The following table gathers calculated values of the longitudinal speed of sound, bulk modulus and density for 8 crystals of two elements. All of them come from revPBE calculations carried out in SIESTA 5.4.2.

```
crystal    structure  longitudinal speed of sound (km/s)  bulk modulus (GPa)  density (g/cm³)
Ba3Sr          Fm-3m                               3.272               19.75              3.6
GaAs     zinc blende                               4.787               57.74              4.8
HgS        rock salt                               3.480               78.62              9.0
HgO         wurtzite                               3.060               82.21              9.6
AlNi       CsCl type                               6.459              148.12              5.8
WO3           P6/mmm                               7.175              170.71              6.2
SiC      zinc blende                              12.185              211.69              3.1
NbRh3     Cu3Au type                               6.266              247.56             11.2
```

- Crystals with a higher longitudinal speed of sound mostly show a higher bulk modulus too, even if a few do not follow this pattern.
- The tendency breaks down for GaAs and HgO: GaAs has the higher longitudinal speed of sound of the two (4.787 km/s against 3.060 km/s), yet its bulk modulus (57.74 GPa) is lower than that of HgO (82.21 GPa).
- The pair of WO3 and NbRh3 also runs against the trend. The longitudinal speed of sound of WO3 is higher, at 7.175 km/s compared with 6.266 km/s for NbRh3, but its bulk modulus of 170.71 GPa is lower than the 247.56 GPa found for NbRh3.
- The longitudinal speed of sound spans a range from 3.060 km/s for HgO to 12.185 km/s for SiC.